Results for crystals of space group Cm: lattice parameter c and effective electron mass

For 9 crystals of space group Cm I calculated the lattice parameter c and effective electron mass with r2SCAN, using the unnamed plane-wave code. The results are in the table. I took the mean atomic mass directly from the formula, as it did not come out of the calculations.

| crystal | c (Å) | mean atomic mass (u) | electron mass (mₑ) |
|---|---|---|---|
| K2TaNbO6 | 7.9945 | 45 | 0.619 |
| Li3Al2GaO6 | 5.4074 | 20 | 0.408 |
| Li3AlGa2O6 | 5.4365 | 24 | 0.368 |
| Mg2Al3GaO8 | 5.7530 | 23 | 0.359 |
| Mg2AlGa3O8 | 5.8379 | 29 | 0.304 |
| Si2GeSn3N8 | 5.9906 | 43 | 0.250 |
| SiGe2Sn3N8 | 6.0399 | 46 | 0.170 |
| GaIn2AsP2 | 5.8371 | 73 | 0.066 |
| AlGaInSb3 | 6.2887 | 96 | 0.046 |

K2TaNbO6 had the largest effective electron mass in the table (0.619 mₑ), and AlGaInSb3 had the smallest effective electron mass (0.046 mₑ). Crystals with a larger effective electron mass mostly had a lower mean atomic mass.

This did not hold for K2TaNbO6 compared with Mg2Al3GaO8. With a larger effective electron mass of 0.619 mₑ against 0.359 mₑ, K2TaNbO6 still had a higher mean atomic mass, 45 u against 23 u. For the 5 crystals that contain oxygen, the effective electron mass averaged 0.412 mₑ, compared with 0.133 mₑ for the remaining ones.